# Maximum atomic spin moment and gap between filled and empty levels for point defects in crystals that contain magnesium

The values in the table are not measured but calculated: maximum atomic spin moment and gap between filled and empty levels for 17 point defects in crystals that contain magnesium, obtained with mBJ in VASP. Before these calculations, the structures were relaxed with a different method, r2SCAN.

```
crystal,crystal structure,defect,max. spin moment of an atom (μB),gap between filled and empty levels (eV)
KNaMg2F6,P4/mmm,8.33% O,0.861,0.000
MgTiN2,Pnma,12.5% V,0.841,1.114
MgScGaO4,R3m,"Ag-doped, cell of 28 atoms",0.492,0.982
MgWO4,P2/c,"Nb-doped, cell of 24 atoms",0.492,1.397
MgO,rock salt,"Ga-doped, cell of 32 atoms",0.470,0.405
SrMg2N2,P4mm,25% Cu,0.454,1.145
MgSiO3,R3c,"F-doped, cell of 40 atoms",0.382,2.523
Ca3LiMgB3N6,R-3m,"C-doped, cell of 28 atoms",0.311,1.438
KMgF3,cubic perovskite,"Mg vacancy, cell of 39 atoms",0.290,0.000
MgTe,wurtzite,"In-doped, cell of 36 atoms",0.274,0.107
Mg3MoN4,Pmn2_1,"Ag-doped, cell of 32 atoms",0.261,0.597
MgAl4CdO8,F-43m,"Mg-on-Al antisite, cell of 28 atoms",0.259,0.000
CaMgFeH6,F-43m,"Al-doped, cell of 36 atoms",0.255,0.000
Mg3ZnGe2O8,R-3m,"Sb-doped, cell of 28 atoms",0.218,0.366
MgCN2,R-3m,"Mg vacancy, cell of 31 atoms",0.203,0.000
Mg3CdF8,P2/m,"F vacancy (site 4 of 4), cell of 23 atoms",0.189,2.251
CaMg3H8,Immm,"H vacancy (next to 1 Ca, 1 H and 2 Mg), cell of 23 atoms",0.073,1.383
```

In this table, the gap between filled and empty levels and the maximum atomic spin moment show no clear relation. Compare Nb-doped MgWO4 with the H vacancy in CaMg3H8. Their gaps between filled and empty levels are almost equal, 1.397 eV and 1.383 eV, while their maximum atomic spin moments differ clearly: 0.492 μB against 0.073 μB.